Calculated Fermi velocity, mean nearest-neighbour distance and density of states near the Fermi level of crystals of three elements

Using VASP at the r2SCAN level, we calculated the Fermi velocity, mean nearest-neighbour distance and density of states near the Fermi level of 9 crystals of three elements. The results are tabulated below.

```
crystal     structure  mean Fermi velocity (×10⁵ m/s)  mean nearest-neighbour distance (Å)  DOS within 0.2 eV of the Fermi level (states/eV per atom)
FeSiAs   half-Heusler                             4.2                                2.379                                                       0.63
Hf2CN             R3m                             5.5                                2.130                                                       0.30
Nb2SiN         P4/mmm                             5.8                                2.389                                                       0.58
MnPt2Sb       Heusler                             6.4                                2.807                                                       0.45
Pt2SiGe        P4/mmm                             6.9                                2.634                                                       0.44
NiAu2Sn         F-43m                             7.0                                2.796                                                       0.50
Al2CuPt          P4mm                             8.4                                2.579                                                       0.31
Ag2AuGe         F-43m                            10.2                                2.840                                                       0.20
LiGa2Pd       Heusler                            11.2                                2.646                                                       0.21
```

Sorting the table by Fermi velocity shows the mean nearest-neighbour distance generally increasing as well, with some exceptions. The tendency does not hold for Al2CuPt and MnPt2Sb. The Fermi velocity is 8.4 ×10⁵ m/s for Al2CuPt and 6.4 ×10⁵ m/s for MnPt2Sb, while the mean nearest-neighbour distance is 2.579 Å and 2.807 Å respectively, so the mean nearest-neighbour distance of Al2CuPt is smaller. In terms of mean nearest-neighbour distance, the extremes are Ag2AuGe (2.840 Å) and Hf2CN (2.130 Å).